# Table of density, transverse speed of sound and bulk modulus for crystals of space group Imm2

The table lists density, transverse speed of sound and bulk modulus for 11 crystals of space group Imm2, calculated with PET-OMat-S in UPET.

| crystal | density (g/cm³) | transverse speed of sound (km/s) | bulk modulus (GPa) |
|---|---|---|---|
| HfWN2 | 14.6 | 3.405 | 300.98 |
| AlCuPt | 11.5 | 2.203 | 163.76 |
| HfMoN2 | 11.3 | 3.691 | 282.04 |
| HfCrN2 | 10.2 | 3.565 | 232.58 |
| CuAuSn2 | 9.5 | 1.707 | 75.30 |
| Li3Co4Ni2Ge3 | 7.4 | 3.281 | 145.66 |
| ZnCd2Hg2Se5 | 6.2 | 1.626 | 44.80 |
| ZnCd2Hg2S5 | 5.6 | 1.823 | 54.34 |
| Mg2HgTe3 | 5.0 | 1.504 | 34.54 |
| Al3P2N | 2.6 | 4.682 | 100.70 |
| NaLi5S3 | 1.7 | 3.291 | 36.11 |

With 14.6 g/cm³, HfWN2 tops the table in density. At the bottom is NaLi5S3, with 1.7 g/cm³. Broadly, a crystal with a higher bulk modulus also has a higher density. Compared with ZnCd2Hg2Se5, Al3P2N has a higher bulk modulus (100.70 GPa, 44.80 GPa) and still a lower density (2.6 g/cm³, 6.2 g/cm³). Averaged over the 3 crystals that contain hafnium, the density is 12.0 g/cm³. For the rest it is 6.2 g/cm³. Down the group, the density rises at each step: HfCrN2 10.2 g/cm³, HfMoN2 11.3 g/cm³, HfWN2 14.6 g/cm³.